The table below gives the maximum gap near the Fermi level and change in volume per atom of 8 point defects in crystals that contain iodine. All values were calculated with PBE+D3(BJ) in the unnamed code.

| crystal | crystal structure | defect | max. gap near the Fermi level (eV) | change in volume (%) |
|---|---|---|---|---|
| PbI2 | P6_3mc | Cu-doped, cell of 24 atoms | 1.970 | -3.082 |
| SbI3 | R-3 | Ge-doped, −0.5% biaxial strain in the (0001) plane, cell of 32 atoms | 1.913 | -0.674 |
| MnPbI4 | R-3m | Cl-doped, cell of 24 atoms | 1.326 | -1.389 |
| Sb2SeSI2 | P2_1/m | 12.5% Pb | 1.286 | 0.599 |
| CdPbI4 | P3m1 | Au-doped, cell of 24 atoms | 1.191 | -0.147 |
| NbI2O | C2 | 12.5% Ta | 0.724 | -0.110 |
| SbI3Cl8 | P-1 | O-doped, cell of 36 atoms | 0.474 | -1.469 |
| BiI | P-1 | S-doped, cell of 32 atoms | 0.435 | -2.432 |

We see no clear connection between the maximum gap near the Fermi level and the change in volume per atom of these crystals. No crystal in the table exceeds the change in volume per atom of Sb2SeSI2 with 12.5% Pb, which is 0.599 %, and none falls below that of Cu-doped PbI2, which is -3.082 %.